**Values of degree of spin polarisation near the Fermi level, density of states near the Fermi level and net spin moment per atom in a set of crystals that contain palladium**

For 9 crystals that contain palladium, the degree of spin polarisation near the Fermi level, density of states near the Fermi level and net spin moment per atom were calculated with SCAN using VASP, and the results are collected below. The mean atomic mass is not a calculated result but follows from the chemical formula.

| crystal | structure | degree of spin polarisation (%) | DOS within 0.2 eV of the Fermi level (states/eV per atom) | net moment per atom (μB) | mean atomic mass (u) |
|---|---|---|---|---|---|
| Li2MgMnPd4 | R-3m | 1 | 0.211 | 0.6 | 64.9 |
| CoPdB | Fmmm | 23 | 0.338 | 0.5 | 58.7 |
| Fe2CoNi4Pd | Pmmm | 35 | 0.409 | 1.4 | 64.0 |
| MnPd | CsCl type | 46 | 0.504 | 2.3 | 80.7 |
| FePd3 | Cu3Au type | 53 | 0.589 | 1.1 | 93.8 |
| Co3Pd | P-6m2 | 62 | 0.723 | 1.4 | 70.8 |
| Co2Pd | CdI2 type | 65 | 0.802 | 1.3 | 74.8 |
| Ni2Pd | CdI2 type | 72 | 1.106 | 0.6 | 74.6 |
| VPd3 | Cu3Au type | 83 | 1.161 | 0.3 | 92.6 |

Of all entries, VPd3 has the highest degree of spin polarisation near the Fermi level, at 83 %, and Li2MgMnPd4 the lowest degree of spin polarisation near the Fermi level, at 1 %. Sorting the table by density of states near the Fermi level or by degree of spin polarisation near the Fermi level gives the same order of crystals.